Computed maximum atomic spin moments for crystals of space group Ibam

For 13 crystals of space group Ibam, the maximum atomic spin moments were calculated with PBE+U using VASP 6.6.1, and the results are given in the table. The column of mean atomic masses is given by the formula of each crystal rather than by the calculations.

\begin{tabular}{lrr}
\hline
crystal & mean atomic mass (u) & max. spin moment of an atom (μB) \\
\hline
Gd2ZnSb2 & 124.68 & 6.96 \\
Gd2Ga5Cu3 & 85.38 & 6.93 \\
Gd2Ni3Ge5 & 85.37 & 6.91 \\
Gd2GeAs2 & 107.39 & 6.91 \\
Gd2CoC4 & 60.21 & 6.88 \\
Gd2FeC4 & 59.77 & 6.87 \\
Gd2VC4 & 59.07 & 6.87 \\
Gd2OsC4 & 78.97 & 6.87 \\
Eu2I2O & 114.74 & 6.74 \\
Eu2Cu3P4 & 68.72 & 6.71 \\
Eu2Cu3Si5 & 63.50 & 6.68 \\
Cs2Li3FeO4 & 40.65 & 4.13 \\
Cs2Li3CoO4 & 40.96 & 2.93 \\
\hline
\end{tabular}

Values of the maximum atomic spin moment range from 2.93 μB for Cs2Li3CoO4 to 6.96 μB for Gd2ZnSb2. A broad positive relation between mean atomic mass and maximum atomic spin moment is seen: the crystals with a higher mean atomic mass mostly show a larger maximum atomic spin moment. An exception to this tendency is provided by Eu2I2O and Gd2CoC4: Eu2I2O has the higher mean atomic mass of the two (114.74 u against 60.21 u), yet its maximum atomic spin moment (6.74 μB) is smaller than that of Gd2CoC4 (6.88 μB). For the remaining crystals the mean maximum atomic spin moment is 6.86 μB, whereas for the 3 crystals that contain oxygen it is 4.60 μB.